**Longitudinal speed of sound, Young's modulus, density and volume per atom for a set of crystals of space group P4/mmm**

Below you will find 12 crystals of space group P4/mmm, together with their longitudinal speed of sound, Young's modulus, density and volume per atom. These numbers were calculated using VASP and PBEsol.

```json
[
  {"crystal": "Ba2TeSe", "longitudinal speed of sound (km/s)": 3.469, "Young's modulus (GPa)": 50.48, "density (g/cm³)": 5.17, "volume per atom (Å³)": 38.7},
  {"crystal": "CaPbSe2", "longitudinal speed of sound (km/s)": 3.872, "Young's modulus (GPa)": 75.41, "density (g/cm³)": 6.22, "volume per atom (Å³)": 27.1},
  {"crystal": "YScSb2", "longitudinal speed of sound (km/s)": 4.468, "Young's modulus (GPa)": 94.58, "density (g/cm³)": 5.86, "volume per atom (Å³)": 26.7},
  {"crystal": "CdCoO2", "longitudinal speed of sound (km/s)": 5.413, "Young's modulus (GPa)": 106.55, "density (g/cm³)": 7.44, "volume per atom (Å³)": 11.3},
  {"crystal": "Ca2MgAsN", "longitudinal speed of sound (km/s)": 6.698, "Young's modulus (GPa)": 141.27, "density (g/cm³)": 3.40, "volume per atom (Å³)": 18.9},
  {"crystal": "ZrTaSi2", "longitudinal speed of sound (km/s)": 5.381, "Young's modulus (GPa)": 156.01, "density (g/cm³)": 7.71, "volume per atom (Å³)": 17.7},
  {"crystal": "Al3Cu2Ru", "longitudinal speed of sound (km/s)": 6.410, "Young's modulus (GPa)": 216.82, "density (g/cm³)": 6.56, "volume per atom (Å³)": 13.0},
  {"crystal": "Ti2PtW", "longitudinal speed of sound (km/s)": 5.072, "Young's modulus (GPa)": 231.48, "density (g/cm³)": 12.99, "volume per atom (Å³)": 15.2},
  {"crystal": "Ti2FeRe", "longitudinal speed of sound (km/s)": 5.919, "Young's modulus (GPa)": 263.80, "density (g/cm³)": 10.26, "volume per atom (Å³)": 13.7},
  {"crystal": "Ba2HfTiO6", "longitudinal speed of sound (km/s)": 6.628, "Young's modulus (GPa)": 277.38, "density (g/cm³)": 7.35, "volume per atom (Å³)": 13.5},
  {"crystal": "TiMoN2", "longitudinal speed of sound (km/s)": 8.307, "Young's modulus (GPa)": 358.69, "density (g/cm³)": 7.43, "volume per atom (Å³)": 9.6},
  {"crystal": "Sc3AlN4", "longitudinal speed of sound (km/s)": 10.134, "Young's modulus (GPa)": 397.88, "density (g/cm³)": 4.27, "volume per atom (Å³)": 10.6}
]
```

There is a tendency here: the higher the longitudinal speed of sound, the higher the Young's modulus. It does not hold for every pair. Compare Ca2MgAsN with Ti2PtW. Although Ca2MgAsN has the higher longitudinal speed of sound of the two (6.698 km/s and 5.072 km/s), its Young's modulus of 141.27 GPa is lower than the 231.48 GPa of Ti2PtW. Of the crystals in the table, Sc3AlN4 has the highest Young's modulus, at 397.88 GPa, and Ba2TeSe has the lowest, at 50.48 GPa. Averaged over the 3 crystals that contain nitrogen, the Young's modulus is 299.28 GPa, compared with 163.61 GPa for the remaining crystals.